For each of 9 point defects in crystals that contain tin, change in volume per atom and distance to the site's neighbours are given. These were obtained with PBE, run in Quantum ESPRESSO 7.5.

| crystal | crystal structure | defect | change in volume (%) | mean distance to neighbours (Å) |
|---|---|---|---|---|
| SiSnC2 | P3m1 | N-doped, cell of 32 atoms | -0.052 | 2.1092 |
| GeSn4C3 | P-43m | 25% Ga | -6.158 | 2.1848 |
| Ge5Sn3 | P3m1 | 8.33% In | 0.015 | 2.6916 |
| IrSn2 | fluorite | 25% Pt | 1.063 | 2.8232 |
| SnPb6S7 | R-3m | 14.3% P | -1.516 | 2.9041 |
| Si8GeSn | R3m | Bi-doped, cell of 40 atoms | 0.285 | 2.6624 |
| TiNiSn | I-4m2 | 12.5% Nb, +0.75% biaxial strain in the (001) plane | 0.156 | 2.5732 |
| Zr2SnC | P6_3/mmc | 12.5% Ge | -0.905 | 3.2131 |
| GeSnO4 | P2_1/c | 16.7% In | 0.805 | 2.1441 |

Knowing the distance to the site's neighbours of a crystal here says little about its change in volume per atom. For GeSn4C3 with 25% Ga and GeSnO4 with 16.7% In, the distance to the site's neighbours is nearly identical (2.1848 Å, 2.1441 Å), while the change in volume per atom is clearly different (-6.158 %, 0.805 %). Zr2SnC with 12.5% Ge has the largest distance to the site's neighbours in the table, at 3.2131 Å. N-doped SiSnC2 has the smallest, at 2.1092 Å.